### Point defects in crystals that contain lutetium and their calculated outward shift of the neighbours and maximum shift of a host atom

This table covers 12 point defects in crystals that contain lutetium. For each crystal it gives the outward shift of the neighbours and maximum shift of a host atom. The values come from calculations with MACE-MPA-0, run in MACE.

```
crystal    crystal structure                                     defect  mean outward shift of neighbours (Å)  max. shift of a host atom (Å)
LuYTa2O8                  C2  O vacancy (site 4 of 4), cell of 23 atoms                                  0.13                          0.151
NaLuSeS               I4_1md         S-on-Se antisite, cell of 32 atoms                                 −0.05                          0.057
LuGa3             Cu3Au type        Ga-on-Lu antisite, cell of 32 atoms                                 −0.07                          0.067
Lu2Si2O7                C2/m               Si vacancy, cell of 32 atoms                                  0.10                          0.252
LuTiSi                P4/nmm               Ti vacancy, cell of 23 atoms                                 −0.01                          0.081
LuYCo4                 F-43m                Y vacancy, cell of 23 atoms                                 −0.07                          0.562
Lu2CdSe4              spinel        Cd-on-Lu antisite, cell of 28 atoms                                  0.04                          0.068
LaLuRh6B4             P6/mmm  B vacancy (site 2 of 2), cell of 35 atoms                                  0.08                          0.137
Li2LuIn              Heusler        In-on-Li antisite, cell of 32 atoms                                  0.12                          0.128
LuBi2ClO4             P4/mmm        Bi-on-Lu antisite, cell of 32 atoms                                  0.11                          0.109
LuNiP           half-Heusler               Lu vacancy, cell of 23 atoms                                 −0.97                          0.972
LuAlO3                   R3c               Lu vacancy, cell of 39 atoms                                  0.20                          0.276
```

Sorting these crystals by outward shift of the neighbours gives no clear pattern in the maximum shift of a host atom.